## Computed lattice parameter b, electronic permittivity and static permittivity for a set of crystals of space group P1

We begin with a table of 7 crystals of space group P1 and their lattice parameter b, electronic permittivity and static permittivity. The values come from calculations with PBE, carried out in VASP 6.6.1. The mean atomic mass in the table is not a result of the calculations. It follows directly from the formula.

| crystal | mean atomic mass (u) | b (Å) | electronic relative permittivity | static relative permittivity |
|---|---|---|---|---|
| Si3GeN4O2 | 24.49 | 5.3318 | 3.5 | 6.60 |
| SiGe3N4O2 | 33.40 | 5.4750 | 3.9 | 7.40 |
| TiSi2GeN4O2 | 26.47 | 5.5129 | 4.2 | 7.95 |
| SiGeSnO6 | 35.05 | 5.2797 | 3.0 | 6.34 |
| Ba2SeS3 | 74.97 | 5.2636 | 5.7 | 11.38 |
| ScInSiGeO7 | 33.86 | 5.5103 | 3.7 | 11.44 |
| ZrHfTi2O8 | 41.12 | 4.9926 | 6.2 | 26.46 |

If we compare the static permittivity with the electronic permittivity, we see a general tendency for a higher static permittivity to come with a higher electronic permittivity. We should not read too much into this tendency. For ScInSiGeO7 the static permittivity is 11.44 and for TiSi2GeN4O2 it is 7.95, so ScInSiGeO7 has the higher static permittivity. Its electronic permittivity, however, is lower, at 3.7 against 4.2. Among the crystals, 3 contain nitrogen. Their mean static permittivity is 7.32, against 13.91 for the other crystals.